## Films with (11-20) faces: mean nearest-neighbour distance and surface energy

The table covers 12 films with (11-20) faces. For each one it lists the mean nearest-neighbour distance and surface energy, as calculated in MACE 0.3.16 with MACE-MPA-0.

| crystal | crystal structure | film | mean nearest-neighbour distance (Å) | surface energy (J/m²) |
|---|---|---|---|---|
| CrMoCN(11-20) | P3m1 | 4.2 Å | 1.97 | 2.151 |
| GaP(11-20) | wurtzite | 7.7 Å | 2.34 | 0.655 |
| AlGaAsN(11-20) | P3m1 | 7.1 Å | 2.02 | 0.241 |
| AlAuO2(11-20) | P6_3/mmc | 7.3 Å | 1.92 | 1.154 |
| MoP(11-20) | WC type | 6.5 Å | 2.40 | 2.286 |
| BaS(11-20) | NiAs type | 6.6 Å | 3.07 | 0.618 |
| LaBiS3(11-20) | P3m1 | 9.2 Å | 2.68 | 0.253 |
| LaYSb2(11-20) | R-3m | 9.0 Å | 3.08 | 0.944 |
| MgHg2SeS2(11-20) | P3m1 | 6.4 Å | 2.51 | 0.272 |
| Si2GeC(11-20) | R3m | 6.7 Å | 2.01 | 0.733 |
| Zr3NbC2N2(11-20) | R-3m | 4.8 Å | 2.22 | 2.824 |
| ZnBeO2(11-20) | P3m1 | 8.9 Å | 1.69 | 0.534 |

If we sort the table by surface energy, Zr3NbC2N2(11-20) comes out on top with 2.824 J/m² and AlGaAsN(11-20) at the bottom with 0.241 J/m². In this table there is no clear relation between surface energy and mean nearest-neighbour distance.